Table entries give the density of states near the Fermi level, maximum shift of a host atom and defect formation energy for 10 point defects in crystals that contain platinum. These values come from PBE calculations carried out in the unnamed code.

```json
[
  {"crystal": "Pd3PtSiGe3", "crystal structure": "Pm", "defect": "Ge interstitial, cell of 33 atoms", "DOS within 0.4 eV of the Fermi level (states/eV per atom)": 0.310, "max. shift of a host atom (Å)": 2.066, "defect formation energy (eV)": 3.06},
  {"crystal": "Fe2Ni2PdPt3", "crystal structure": "Cmmm", "defect": "Fe-on-Ni antisite, cell of 32 atoms", "DOS within 0.4 eV of the Fermi level (states/eV per atom)": 0.909, "max. shift of a host atom (Å)": 0.015, "defect formation energy (eV)": -0.02},
  {"crystal": "Ni3PtSi2Ge2", "crystal structure": "Pm", "defect": "Pt interstitial, cell of 33 atoms", "DOS within 0.4 eV of the Fermi level (states/eV per atom)": 0.316, "max. shift of a host atom (Å)": 2.457, "defect formation energy (eV)": 0.40},
  {"crystal": "FeHgPt2", "crystal structure": "P4/mmm", "defect": "Pt vacancy, cell of 31 atoms", "DOS within 0.4 eV of the Fermi level (states/eV per atom)": 0.642, "max. shift of a host atom (Å)": 0.134, "defect formation energy (eV)": 1.37},
  {"crystal": "Ni3Pt", "crystal structure": "Cu3Au type", "defect": "Ni vacancy, cell of 31 atoms", "DOS within 0.4 eV of the Fermi level (states/eV per atom)": 1.522, "max. shift of a host atom (Å)": 0.040, "defect formation energy (eV)": 1.34},
  {"crystal": "PdPtSi", "crystal structure": "P-62m", "defect": "Si vacancy (next to 6 Pd and 3 Pt), cell of 26 atoms", "DOS within 0.4 eV of the Fermi level (states/eV per atom)": 0.360, "max. shift of a host atom (Å)": 0.154, "defect formation energy (eV)": 2.77},
  {"crystal": "Ni2PdPt", "crystal structure": "Pmmm", "defect": "Pd-on-Pt antisite, cell of 32 atoms", "DOS within 0.4 eV of the Fermi level (states/eV per atom)": 1.480, "max. shift of a host atom (Å)": 0.018, "defect formation energy (eV)": 0.27},
  {"crystal": "TiPt8", "crystal structure": "I4/mmm", "defect": "Pt vacancy (next to 11 Pt and 1 Ti), cell of 26 atoms", "DOS within 0.4 eV of the Fermi level (states/eV per atom)": 0.864, "max. shift of a host atom (Å)": 0.076, "defect formation energy (eV)": 1.39},
  {"crystal": "NiPt3", "crystal structure": "Cu3Au type", "defect": "Pt-on-Ni antisite, cell of 32 atoms", "DOS within 0.4 eV of the Fermi level (states/eV per atom)": 1.464, "max. shift of a host atom (Å)": 0.036, "defect formation energy (eV)": 0.13},
  {"crystal": "TiPt", "crystal structure": "Pmma", "defect": "Ti-on-Pt antisite, cell of 32 atoms", "DOS within 0.4 eV of the Fermi level (states/eV per atom)": 1.050, "max. shift of a host atom (Å)": 0.137, "defect formation energy (eV)": 0.03}
]
```

The density of states near the Fermi level ranges from 0.310 states/eV per atom for the Ge interstitial in Pd3PtSiGe3 to 1.522 states/eV per atom for the Ni vacancy in Ni3Pt. Crystals with a larger maximum shift of a host atom tend to have a lower density of states near the Fermi level. The tendency does not hold for the Ni vacancy in Ni3Pt and the Fe-on-Ni antisite in Fe2Ni2PdPt3. Of the two, the Ni vacancy in Ni3Pt has the larger maximum shift of a host atom, at 0.040 Å compared with 0.015 Å. Its density of states near the Fermi level, however, is higher: 1.522 states/eV per atom compared with 0.909 states/eV per atom. The Ti-on-Pt antisite in TiPt and the Pt vacancy in TiPt8 likewise do not follow the tendency. With 0.137 Å, the Ti-on-Pt antisite in TiPt has a larger maximum shift of a host atom than the Pt vacancy in TiPt8, which reaches 0.076 Å. The density of states near the Fermi level of the Ti-on-Pt antisite in TiPt is nonetheless higher, at 1.050 states/eV per atom against 0.864 states/eV per atom.